Calculated with rev-vdW-DF2 in CP2K 2026.2, the minimum direct gaps of 15 crystals that contain boron are set out below. The mean atomic mass is not a calculated result but follows from the formula.

```
crystal	structure	minimum direct gap (eV)	mean atomic mass (u)
BN	P-6m2	4.4	12
AlB5N6	Amm2	3.2	14
BNO4	I-4	6.0	15
AlBN2	R3m	4.1	16
AlBN2	P3m1	1.7	16
AlB3P2N2	Cm	1.0	19
ScAlBN3	P3m1	1.4	21
B3AsN2	Imm2	0.2	23
GaB3P2N2	Cm	0.5	24
AlGaBN3	P3m1	0.9	25
AlBP2	R3m	1.5	25
YAlBN3	P3m1	1.0	28
GaBP2	R3m	1.2	36
InBN2	Pmmn	0.6	38
InBN2	R3m	0.3	38
```

The mean atomic masses and minimum direct gaps broadly run in opposite directions: crystals with a higher mean atomic mass mostly show a smaller minimum direct gap. One departure from the tendency involves GaBP2 and B3AsN2. Although GaBP2 has the higher mean atomic mass of the two, at 36 u against 23 u, its minimum direct gap of 1.2 eV is larger than the 0.2 eV of B3AsN2. Of the crystals listed, BNO4 has the largest minimum direct gap (6.0 eV) and B3AsN2 the smallest minimum direct gap (0.2 eV).

Not all of the crystals considered here are necessarily obtainable in practice, as calculations of this kind cannot show that. Some are purely hypothetical.